The table lists band gap, lattice parameter c and density for 8 crystals of space group R-3m that contain oxygen. All values were calculated with SG4 in VASP.

| crystal | band gap (eV) | c (Å) | density (g/cm³) |
|---|---|---|---|
| TaGaO2 | 0.00 | 21.1050 | 9.3 |
| VGaO2 | 0.00 | 19.5474 | 5.9 |
| AlAgO2 | 1.49 | 18.2854 | 6.3 |
| CoPtO2 | 0.00 | 17.7357 | 11.8 |
| CoPdO2 | 0.00 | 17.6341 | 8.1 |
| CoCuO2 | 0.46 | 16.8717 | 6.6 |
| Mg2AlGa3O8 | 3.48 | 14.2856 | 4.8 |
| Mg2Al3GaO8 | 4.41 | 14.2512 | 4.0 |

Sorting by density brings out an inverse trend. A higher density generally means a smaller band gap. The tendency does not always hold. For CoCuO2, the density is higher than for VGaO2 (6.6 g/cm³ against 5.9 g/cm³), and still its band gap is larger (0.46 eV against 0.00 eV). CoPtO2 has the highest density in the table, 11.8 g/cm³. Mg2Al3GaO8 has the lowest, 4.0 g/cm³. Of the crystals listed, 3 contain aluminium. For them the density averages 5.0 g/cm³. The remaining crystals average 8.3 g/cm³.